Net spin moment per atom, degree of spin polarisation near the Fermi level and band gap computed for crystals of three elements

Here are 8 crystals of three elements with their net spin moment per atom, degree of spin polarisation near the Fermi level and band gap. The values were calculated with PBEsol+U, using VASP. The structures were not relaxed with the same method. That step had been done with PBE beforehand.

```
crystal         structure  net moment per atom (μB)  degree of spin polarisation (%)  band gap (eV)
Eu3CoO4             Pm-3m                      2.83                            31.53           0.00
SrEu3O4             Pm-3m                      2.62                            99.99           0.00
Eu3CdO4             Pm-3m                      2.60                            87.88           0.00
YFeO3    cubic perovskite                      0.98                             0.01           0.00
VNCl                 Cmmm                      0.33                            95.80           0.00
TiV3O6                R3m                      0.30                            98.39           0.00
TiVO4               I-4m2                      0.17                           100.00           0.00
YTiO3            P6_3/mmc                      0.04                             7.84           0.00
```

There is no clear pattern linking the net spin moment per atom to the degree of spin polarisation near the Fermi level in these data. The 3 crystals that contain europium have a mean net spin moment per atom of 2.68 μB, the others one of 0.36 μB. Of the crystals in the table, Eu3CoO4 has the largest net spin moment per atom (2.83 μB) and YTiO3 the smallest net spin moment per atom (0.04 μB).